**Crystals of space group P1: volume per atom and band gap**

The table lists 12 crystals of space group P1 with their volume per atom and band gap. All values were calculated with PBE in VASP.

| crystal | volume per atom (Å³) | band gap (eV) |
|---|---|---|
| Al5BN6 | 10.109 | 3.6 |
| Mg4Si3GeN8 | 11.127 | 3.6 |
| YScNb2O8 | 11.743 | 2.8 |
| Mg2WMoH4O10 | 12.303 | 4.1 |
| Ta3Nb3P2N4 | 12.749 | 0.0 |
| W2MoSi5Ge | 13.898 | 0.0 |
| ZrHfNbNiSi4 | 15.777 | 0.0 |
| Ca4Zr4S7O5 | 19.867 | 2.0 |
| ZrVTeS7 | 20.278 | 0.0 |
| Al5SbAsP3 | 22.979 | 1.4 |
| TaVTeSe7 | 23.395 | 0.0 |
| GaInAs2 | 26.581 | 0.0 |

A larger volume per atom tends to go with a smaller band gap. The rule does not hold for every pair. Against the trend, the band gap of Al5SbAsP3 is larger than that of Ta3Nb3P2N4, at 1.4 eV against 0.0 eV. This holds although the volume per atom of Al5SbAsP3 is larger, at 22.979 Å³ against 12.749 Å³. Split the table by whether the crystals contain nitrogen. The 3 that do have a mean volume per atom of 11.328 Å³. The others average 18.536 Å³.